**Density of states near the Fermi level and Fermi velocity of crystals of space group R3m**

For 7 crystals of space group R3m, the density of states near the Fermi level and Fermi velocity were calculated with r2SCAN+rVV10, using VASP. The results are gathered in the table below. These calculations start from structures that had been relaxed with rev-vdW-DF2, not with the method used for the values themselves. The column with the mean atomic mass is not calculated. Its values follow from the formula of each crystal.

| crystal | DOS within 0.2 eV of the Fermi level (states/eV per atom) | mean Fermi velocity (×10⁵ m/s) | mean atomic mass (u) |
|---|---|---|---|
| VGe2As | 0.575 | 3.0 | 67.8 |
| AlInBrN | 0.178 | 6.0 | 58.9 |
| BeSnTeC | 0.542 | 7.3 | 66.8 |
| VGe2Bi | 0.334 | 4.9 | 101.3 |
| VGe2Sb | 0.753 | 2.5 | 79.5 |
| GaBSbAs | 0.357 | 9.0 | 69.3 |
| ZrBeTeC | 0.671 | 3.9 | 60.0 |

There is a tendency in the table for the Fermi velocity to be lower where the density of states near the Fermi level is higher. An exception is BeSnTeC. Its density of states near the Fermi level (0.542 states/eV per atom) is higher than that of VGe2Bi (0.334 states/eV per atom), while its Fermi velocity (7.3 ×10⁵ m/s) is higher than that of VGe2Bi (4.9 ×10⁵ m/s).

GaBSbAs and AlInBrN also go against the tendency. GaBSbAs has the higher density of states near the Fermi level of the two, 0.357 states/eV per atom compared with 0.178 states/eV per atom, but its Fermi velocity of 9.0 ×10⁵ m/s is higher than the 6.0 ×10⁵ m/s of AlInBrN. In VGe2As 0.575 states/eV per atom, VGe2Sb 0.753 states/eV per atom, VGe2Bi 0.334 states/eV per atom, where only one element changes down a group, we might expect a steady trend in the density of states near the Fermi level, but there is none. Among the crystals in the table, VGe2Sb has the highest density of states near the Fermi level (0.753 states/eV per atom), and AlInBrN has the lowest density of states near the Fermi level (0.178 states/eV per atom).